This table collects calculated electronic permittivity, volume per atom and static permittivity for 6 crystals that contain titanium, obtained with PBEsol in VASP.

<table>
<tr><th>crystal</th><th>structure</th><th>electronic relative permittivity</th><th>volume per atom (Å³)</th><th>static relative permittivity</th></tr>
<tr><td>HfTi2O6</td><td>C2</td><td>3.27</td><td>20.84</td><td>6</td></tr>
<tr><td>TiSiGeSnO8</td><td>P1</td><td>2.78</td><td>18.70</td><td>6</td></tr>
<tr><td>Sr2HfTiO6</td><td>P4mm</td><td>4.97</td><td>12.88</td><td>62</td></tr>
<tr><td>Sr2HfTiO6</td><td>I4/m</td><td>5.25</td><td>12.61</td><td>57</td></tr>
<tr><td>MgTiO3</td><td>R3m</td><td>5.10</td><td>11.59</td><td>163</td></tr>
<tr><td>TiGeO4</td><td>Pnc2</td><td>5.96</td><td>9.71</td><td>26</td></tr>
</table>

Where the volume per atom is larger, the electronic permittivity is usually lower. The tendency does not hold for HfTi2O6 and TiSiGeSnO8. With 20.84 Å³ against 18.70 Å³, HfTi2O6 leads in volume per atom, while its electronic permittivity of 3.27 is higher than the 2.78 of TiSiGeSnO8.